None of the numbers below were measured. The minimum direct gaps of these 12 crystals of three elements were calculated with PBEsol in Quantum ESPRESSO. For the geometry, an earlier relaxation with LDA was used. Unlike the other properties, the mean atomic mass needs no calculation beyond simple arithmetic, since it comes straight from the formula.

```
crystal	structure	minimum direct gap (eV)	mean atomic mass (u)
MgZnO2	P4/mmm	3.17	30.4
Al2SbAs	R3m	0.56	62.7
Al5InSb6	P31m	0.86	81.7
HfWO5	Pmn2_1	0.78	63.2
KMgSb	P4/nmm	1.35	61.7
Zr2HfO6	P-3m1	3.78	50.8
HfSnO4	Cmmm	2.47	60.2
LiNbO3	C2/m	3.58	29.6
KNaH2	P4/mmm	2.52	16.0
Mg2ZnO3	P-3m1	3.42	27.0
Sr2FeI6	Fm-3m	0.51	110.3
Mg5SeS4	I4/mmm	2.69	32.9
```

Zr2HfO6 has the largest minimum direct gap in the table, at 3.78 eV, and Sr2FeI6 the smallest, at 0.51 eV. There is a clear tendency here for a larger minimum direct gap to come with a lower mean atomic mass. The trend does not hold for Zr2HfO6 and KNaH2. With 3.78 eV against 2.52 eV, Zr2HfO6 is the one whose minimum direct gap is larger, but its mean atomic mass is higher (50.8 u against 16.0 u). On average, the minimum direct gap is 0.92 eV for the 3 crystals that contain antimony and 2.55 eV for the others.